The values below are calculated with HSE03 in the unnamed plane-wave code and cover the band gaps of 7 crystals that contain nitrogen. A relaxation with PBE provides the crystal structures used here. The mean atomic mass is fixed by the formula and needs no calculation.

```json
[
  {"crystal": "Ti2SN2", "structure": "Cmc2_1", "band gap (eV)": 1.94, "mean atomic mass (u)": 31.2},
  {"crystal": "Zr3Hf3N8", "structure": "Imm2", "band gap (eV)": 1.55, "mean atomic mass (u)": 65.8},
  {"crystal": "ZrMo3N4", "structure": "Cmmm", "band gap (eV)": 0.00, "mean atomic mass (u)": 54.4},
  {"crystal": "Cd2Co3Cu3N2", "structure": "P-4m2", "band gap (eV)": 0.00, "mean atomic mass (u)": 62.0},
  {"crystal": "TaV2MoCN3", "structure": "P3m1", "band gap (eV)": 0.00, "mean atomic mass (u)": 54.1},
  {"crystal": "La4S3N2", "structure": "Pnnm", "band gap (eV)": 1.78, "mean atomic mass (u)": 75.5},
  {"crystal": "Al2Ga3In3N8", "structure": "Cm", "band gap (eV)": 1.66, "mean atomic mass (u)": 45.0}
]
```

No consistent trend links the mean atomic mass to the band gap among the crystals listed.